### Films with (110) faces compared by surface energy and mean nearest-neighbour distance

For 14 films with (110) faces, the surface energy and mean nearest-neighbour distance listed here come from calculations with PET-MAD-S 1.6, carried out in UPET 0.3.1.

| crystal | crystal structure | film | surface energy (J/m²) | mean nearest-neighbour distance (Å) |
|---|---|---|---|---|
| CuPt2W(110) | P4/mmm | 3.9 Å | 2.49 | 2.595 |
| ZrTi4N5(110) | I4/mmm | 4.3 Å | 1.49 | 2.080 |
| YRh(110) | CsCl type | 19.1 Å | 1.41 | 2.899 |
| LaPt2Si2(110) | P4/nmm | 8.5 Å | 1.27 | 2.561 |
| GaAlN2(110) | P4/mmm | 16.6 Å | 1.26 | 2.047 |
| ScCd(110) | CsCl type | 9.9 Å | 1.24 | 3.038 |
| YAuPb(110) | half-Heusler | 9.5 Å | 1.08 | 2.903 |
| MgAu(110) | CsCl type | 18.7 Å | 0.99 | 2.815 |
| LiIn2Ru(110) | Heusler | 9.1 Å | 0.99 | 2.748 |
| BaLi4P2(110) | I4_1/amd | 4.9 Å | 0.83 | 2.466 |
| LaAu(110) | CsCl type | 10.5 Å | 0.77 | 3.094 |
| BaSi2(110) | I4_1/amd | 6.6 Å | 0.57 | 2.654 |
| AlCuS2(110) | I-42d | 3.8 Å | 0.50 | 2.206 |
| GeSnTe2(110) | P4/mmm | 6.1 Å | 0.12 | 2.798 |

- The surface energy spans a range from 0.12 J/m² for GeSnTe2(110) up to 2.49 J/m² for CuPt2W(110).
- Knowing the surface energy of a crystal here says little about its mean nearest-neighbour distance, as the two do not follow each other in any clear way.
- LaPt2Si2(110) and GaAlN2(110) are almost identical in surface energy, at 1.27 J/m² and 1.26 J/m², yet their mean nearest-neighbour distance differs clearly: 2.561 Å against 2.047 Å.